**Crystals that contain oxygen: calculated band gaps**

We calculated the band gaps of 16 crystals that contain oxygen with LDA, using the unnamed code, and the results are collected in the following table. The mean atomic mass was obtained from the formula and not from the calculations.

| crystal | structure | mean atomic mass (u) | band gap (eV) |
|---|---|---|---|
| Al2O3 | R-3c | 20.4 | 6.4 |
| SiO2 | R-3m | 20.0 | 5.8 |
| SiO2 | Ama2 | 20.0 | 5.6 |
| MgO2H2 | P-3m1 | 11.7 | 4.7 |
| BiVO4 | I4_1/amd | 54.0 | 2.4 |
| CaTiO3 | Imma | 27.2 | 2.3 |
| TiO2 | anatase | 26.6 | 2.1 |
| Na2O | antifluorite | 20.7 | 1.9 |
| CrO3 | Ama2 | 25.0 | 1.9 |
| NaNbO3 | P4/mbm | 32.8 | 1.7 |
| In2O3 | R-3c | 55.5 | 1.3 |
| WO3 | P4/ncc | 58.0 | 1.1 |
| SrTaNO2 | Pmc2_1 | 62.9 | 1.0 |
| WO3 | P6/mmm | 58.0 | 0.6 |
| SnO | P4/nmm | 67.4 | 0.0 |
| PbO2 | I4_1/amd | 79.7 | 0.0 |

The data indicate an inverse tendency: where the band gap is larger, the mean atomic mass is mostly lower. One departure from the trend involves BiVO4 and Na2O: BiVO4 has the larger band gap of the two (2.4 eV versus 1.9 eV) but the higher mean atomic mass (54.0 u versus 20.7 u).